Calculated mean nearest-neighbour distance, density of states near the Fermi level and work function of 14 films that contain titanium are collected in the table. All values were obtained with r2SCAN in the unnamed plane-wave code.

```
crystal          crystal structure                     film  mean nearest-neighbour distance (Å)  DOS within 0.2 eV of the Fermi level (states/eV per atom)  work function (eV)
Ti6NO(10-10)                 P-31c                    8.9 Å                                2.041                                                       0.72                 3.2
TiMoN2(10-10)                    –    7 Å, N at the surface                                2.063                                                       0.55                 4.3
Ti2CN(110)                  P4/mmm                   10.7 Å                                2.073                                                       0.31                 3.4
TiTaCN(11-20)                  R3m                    9.2 Å                                2.089                                                       0.32                 3.5
ZrTi2O(100)                   Cmmm                    4.7 Å                                2.139                                                       1.04                 3.8
Zr2TiN3(10-10)                   –   8 Å, Ti at the surface                                2.203                                                       0.32                 3.2
TiSi2(100)                    Cmcm                    7.0 Å                                2.456                                                       0.54                 4.4
TiSiGe(110)                   F222                    4.2 Å                                2.492                                                       0.42                 3.9
HfTiSi2Ge2(110)               F222                   10.7 Å                                2.555                                                       0.42                 4.1
TiTaNb2Ru4(010)                  –  12 Å, Ti at the surface                                2.623                                                       0.98                 3.6
Ti2Co3Pt15(111)                  –  11 Å, Ti at the surface                                2.684                                                       0.97                 5.3
TiW2(010)                     Cmmm                    6.7 Å                                2.692                                                       1.09                 4.7
TiAl3(100)                  I4/mmm                    9.7 Å                                2.733                                                       0.44                 4.4
Ti2Al3(111)                      –  12 Å, Ti at the surface                                2.780                                                       0.58                 4.4
```

The largest mean nearest-neighbour distance in the set belongs to Ti2Al3(111), at 2.780 Å, while Ti6NO(10-10) has the smallest mean nearest-neighbour distance, at 2.041 Å. Crystals with a larger work function tend to have a larger mean nearest-neighbour distance as well. TiMoN2(10-10) departs from this trend. Its work function is larger than that of Zr2TiN3(10-10) (4.3 eV against 3.2 eV), yet its mean nearest-neighbour distance is smaller (2.063 Å against 2.203 Å). A further exception involves TiSi2(100) and TiTaNb2Ru4(010): TiSi2(100) has the larger work function (4.4 eV against 3.6 eV for TiTaNb2Ru4(010)), while its mean nearest-neighbour distance (2.456 Å) is smaller than that of TiTaNb2Ru4(010) (2.623 Å).